Results for point defects in crystals that contain oxygen: defect formation energy, maximum shift of a host atom and outward shift of the neighbours

The following table gives 7 point defects in crystals that contain oxygen together with their defect formation energy, maximum shift of a host atom and outward shift of the neighbours, as obtained from MACE-MPA-0 calculations run in MACE.

```
crystal     crystal structure                                             defect  defect formation energy (eV)  max. shift of a host atom (Å)  mean outward shift of neighbours (Å)
LaCu7O12                 Im-3                        O vacancy, cell of 39 atoms                         0.964                          0.186                                 0.043
Sr2Ca2Sb2O               Imm2                        O vacancy, cell of 34 atoms                         6.305                          0.148                                 0.092
RbNbO3                   Amm2         O vacancy (next to 1 Nb), cell of 29 atoms                         4.369                          0.462                                 0.457
Cu5Ag3O4                   Cm         O vacancy (next to 2 Cu), cell of 23 atoms                         1.973                          0.462                                -0.292
MgZn3O4                 I-42m  Mg-on-Zn antisite (site 1 of 2), cell of 32 atoms                        -2.379                          0.021                                -0.018
Na2MgSiO4                  Pc         Na vacancy (site 2 of 2), cell of 31 atoms                         3.303                          0.289                                 0.114
SiGeSn2O8                Cmmm                       Sn vacancy, cell of 23 atoms                         9.111                          0.414                                 0.118
```

At one end of the range is the O vacancy in RbNbO3, whose outward shift of the neighbours is largest in the table at 0.457 Å, and at the other end is the O vacancy in Cu5Ag3O4, whose outward shift of the neighbours is smallest, at -0.292 Å. As a rule, though not without exceptions, the crystals whose defect formation energy is higher also have a larger outward shift of the neighbours. Look at the O vacancy in Sr2Ca2Sb2O and the O vacancy in RbNbO3 to see that the rule is not strict: the O vacancy in Sr2Ca2Sb2O has a higher defect formation energy (6.305 eV against 4.369 eV), but a smaller outward shift of the neighbours (0.092 Å against 0.457 Å). All defects considered here are neutral, and their energies refer to atoms exchanged with the pure elements.